Crystals that contain nickel: calculated shear modulus and elastic constant C11

In the table below are the shear modulus and elastic constant C11 of 19 crystals that contain nickel. These values were not taken from elsewhere but calculated by us with PBE in SIESTA. The mean atomic mass depends only on the formula, so it is not an outcome of the calculations.

```
crystal                   shear modulus (GPa)  C11 (GPa)  mean atomic mass (u)
NbNiSi (half-Heusler)                    73.3        269                    60
ZrNiSn (half-Heusler)                    73.7        238                    90
NiMoSi (half-Heusler)                    42.7        240                    61
VNiSi (half-Heusler)                     73.1        245                    46
Ni2AuSn (Heusler)                        33.5        163                   108
TaNiSi (half-Heusler)                    73.8        284                    89
NiAg3 (Cu3Au type)                       28.6        128                    96
NiO (R-3m)                               72.0        265                    37
Li2NiH4 (I4/mmm)                         14.4         91                    11
GaNi (CsCl type)                         49.3        193                    64
ZnNi (CsCl type)                         48.1        189                    62
Ni4Si3Ge (R3)                            37.2        243                    49
KNiF3 (cubic perovskite)                 37.1        144                    31
VNiF (R3m)                               26.1        174                    43
FeNi (P4/mmm)                            86.9        379                    57
NiSi2 (fluorite)                         47.7        180                    38
AlNi (CsCl type)                         76.8        218                    43
FeNi3 (Cu3Au type)                       84.7        246                    58
NiCu2Sn (F-43m)                          25.6        138                    76
```

- Of all the entries, FeNi shows the highest elastic constant C11, namely 379 GPa, and Li2NiH4 the lowest, namely 91 GPa.
- There is a general tendency for the elastic constant C11 to be higher where the shear modulus is higher, even if not every crystal follows it.
- The comparison between AlNi and NiO runs the other way. Although the shear modulus of AlNi is higher, at 76.8 GPa against 72.0 GPa, its elastic constant C11 is lower, at 218 GPa against 265 GPa.
- Along VNiSi 245 GPa, NbNiSi 269 GPa, TaNiSi 284 GPa, where only one element is replaced by the next one down its group, each step brings a rise in the elastic constant C11.